Chlorine-doped crystals: distance to the site's neighbours and substitution energy

For 9 chlorine-doped crystals, distance to the site's neighbours and substitution energy were computed at the PBEsol level using VASP and are summarized in the table.

```
crystal	crystal structure	defect	mean distance to neighbours (Å)	substitution energy (eV)
In2TeC	R3m	Cl-doped, cell of 28 atoms	2.889	-0.5
PbSnS2	Pmmm	Cl-doped, cell of 24 atoms	3.042	-0.1
Ti5S8	C2/m	Cl-doped, cell of 26 atoms	2.557	0.1
Cd3Te2Se	P3m1	Cl-doped, cell of 36 atoms	2.837	0.3
MgSe	wurtzite	Cl-doped, cell of 36 atoms	2.641	1.2
MgZn3O4	P3m1	Cl-doped, cell of 32 atoms	2.364	2.6
Ta4NbC5	R-3m	Cl-doped, cell of 40 atoms	2.498	3.1
Ca3PbO	Pm-3m	Cl-doped, cell of 35 atoms	2.653	3.8
NbN	WC type	Cl-doped, cell of 36 atoms	2.335	4.5
```

The distance to the site's neighbours of Cl-doped PbSnS2, 3.042 Å, is the maximum of the set. The minimum, 2.335 Å, belongs to Cl-doped NbN. The data show a general trend of distance to the site's neighbours falling with increasing substitution energy. Cl-doped Ca3PbO deviates from this trend: its substitution energy (3.8 eV) exceeds that of Cl-doped Ti5S8 (0.1 eV), yet its distance to the site's neighbours (2.653 Å) is larger than that of Cl-doped Ti5S8 (2.557 Å).

Only neutral defects are considered. Atoms added or removed are taken from or returned to the pure elements.